**Effective electron mass and band gap of crystals that contain gallium**

This table holds effective electron mass and band gap for 19 crystals that contain gallium, all calculated in SIESTA at the RPBE level. Before this step, each structure was relaxed with PBEsol.

```
crystal,electron mass (mₑ),band gap (eV)
ScGaBi2O6 (R3),0.624,3.09
ScGaO3 (R32),0.478,4.03
ScAl2GaO6 (Cm),0.475,3.74
YAl2GaO6 (Pm),0.419,2.28
YAl2GaO6 (Cm),0.375,3.33
Sc3AlGa2N6 (C2/m),0.315,0.48
Sc2Ga3In3O12 (R3),0.291,2.68
ScGaIn2O6 (R3),0.287,2.53
MgGaInO4 (R3m),0.259,2.29
AlGa2InO6 (R3),0.255,2.79
Sc3Al2GaN6 (C2/m),0.255,0.81
YAl2GaN4 (P-42m),0.241,2.02
Al2Ga3InN6 (Cm),0.201,1.96
AlGaInN3 (Cm),0.175,1.40
GaInCdO4 (R3m),0.171,0.87
AlGa4InP6 (R3),0.167,1.50
ScGa3In2N6 (P3m1),0.160,0.87
Al2Ga5As6P (R3m),0.075,1.17
AlGaIn4As6 (Cm),0.028,0.36
```

Effective electron mass is largest for ScGaBi2O6, at 0.624 mₑ, and smallest for AlGaIn4As6, at 0.028 mₑ. Band gap and effective electron mass tend to rise together: where band gap is larger, effective electron mass is usually larger. An exception: Al2Ga3InN6 has a larger band gap than Sc3AlGa2N6 (1.96 eV, 0.48 eV), while its effective electron mass of 0.201 mₑ is smaller than the 0.315 mₑ of Sc3AlGa2N6. AlGa4InP6 is also an exception: it has the larger band gap (1.50 eV against 0.81 eV for Sc3Al2GaN6), yet its effective electron mass is smaller, at 0.167 mₑ against 0.255 mₑ. Averaged over the 10 crystals that contain oxygen, effective electron mass is 0.363 mₑ. Over the remaining crystals it is 0.180 mₑ.